For 6 crystals that contain oxygen we have calculated the electronic permittivity, maximum zone-centre phonon frequency without LO shift, band gap and volume per atom with PBEsol, using VASP 6.6.1, and the results are collected in the following table.

| crystal | electronic relative permittivity | max. phonon at Γ, no LO shift (cm⁻¹) | band gap (eV) | volume per atom (Å³) |
|---|---|---|---|---|
| CO2 (P4_32_12) | 3.309 | 1242.36 | 6.486 | 7.6 |
| Sr4TiSnO8 (C2/m) | 4.386 | 788.47 | 3.281 | 14.1 |
| Sr2TaGaO6 (I4/m) | 4.560 | 836.37 | 4.088 | 12.2 |
| RbNaTa2O6 (Amm2) | 5.546 | 859.04 | 2.113 | 12.7 |
| Li2TaNbO6 (Fm-3m) | 5.743 | 977.27 | 1.941 | 12.1 |
| KNbO3 (cubic perovskite) | 6.532 | 487.04 | 1.507 | 12.7 |

The table suggests that the electronic permittivity generally runs against the band gap: crystals whose band gap is larger mostly have an electronic permittivity that is lower. Sr2TaGaO6 is one case that doesn't fit. Its band gap of 4.088 eV is larger than the 3.281 eV of Sr4TiSnO8. Its electronic permittivity of 4.560 is higher than the 4.386 of Sr4TiSnO8. The band gap ranges from 1.507 eV for KNbO3 up to 6.486 eV for CO2.